Table of density of states near the Fermi level and work function for films with (001) faces that contain silicon

Here are 11 films with (001) faces that contain silicon with their density of states near the Fermi level and work function. The values were calculated with LDA, using SIESTA.

\begin{tabular}{lrrrr}
\hline
crystal & crystal structure & film & DOS within 0.2 eV of the Fermi level (states/eV per atom) & work function (eV) \\
\hline
Hf3NiPd3Si2(001) & – & 11 Å, Ni at the surface & 0.72 & 3.48 \\
Hf3TaPd3Si2(001) & – & 11 Å, Ta at the surface & 0.93 & 3.49 \\
TiSi2(001) & Fddd & 8.6 Å & 0.73 & 3.70 \\
Hf3Pd3Si2Pb(001) & – & 11 Å, Pb at the surface & 0.53 & 4.03 \\
Zr2NiSi(001) & – & 8 Å, Si at the surface & 1.04 & 4.14 \\
CoNi3Si4(001) & – & 11 Å, Co at the surface & 0.34 & 4.53 \\
Ni3PdSi4(001) & – & 11 Å, Pd at the surface & 0.32 & 4.58 \\
Ni3PtSi4(001) & – & 11 Å, Pt at the surface & 0.31 & 4.70 \\
PdSi(001) & Pnma & 12.2 Å & 0.40 & 4.70 \\
Ti3Si2Ge10(001) & – & 11 Å, Si at the surface & 0.41 & 4.84 \\
NiSi(001) & P2\_13 & 8.9 Å & 0.31 & 4.85 \\
\hline
\end{tabular}

There is a tendency for a higher density of states near the Fermi level to go with a smaller work function. It is a tendency, not a strict rule. The tendency does not hold for Zr2NiSi(001) and Hf3NiPd3Si2(001). Although Zr2NiSi(001) has a higher density of states near the Fermi level (1.04 states/eV per atom against 0.72 states/eV per atom), its work function (4.14 eV) is larger than that of Hf3NiPd3Si2(001) (3.48 eV). The work function is largest for NiSi(001) (4.85 eV) and smallest for Hf3NiPd3Si2(001) (3.48 eV).